This record gives calculated electron affinity, mean nearest-neighbour distance and band gap for 6 films that contain thallium. The calculations were run in the unnamed plane-wave code with PBE.

```
crystal	crystal structure	film	electron affinity (eV)	mean nearest-neighbour distance (Å)	band gap (eV)
InTlP2(11-20)	R3m	6.4 Å	4.435	2.5753	0.67
Cs2TlMoF6(110)	Fm-3m	10.1 Å	2.364	2.3196	0.69
AlTlAsP(010)	Pm	10.4 Å	4.300	2.4605	0.87
V2Tl4O7(10-10)	P-3m1	5.3 Å	3.196	1.9731	2.60
Tl2SnCl6(111)	Fm-3m	11.9 Å	4.739	2.6634	2.62
RbTlSnF6(11-20)	P3m1	12.4 Å	2.934	2.1828	4.88
```

As a rule, where the electron affinity was larger, the mean nearest-neighbour distance was larger too. V2Tl4O7(10-10) and Cs2TlMoF6(110) went against this trend. V2Tl4O7(10-10) had the larger electron affinity of the two (3.196 eV against 2.364 eV), yet its mean nearest-neighbour distance was smaller: 1.9731 Å against 2.3196 Å. Of all entries, Tl2SnCl6(111) had the largest electron affinity (4.739 eV) and Cs2TlMoF6(110) the smallest (2.364 eV).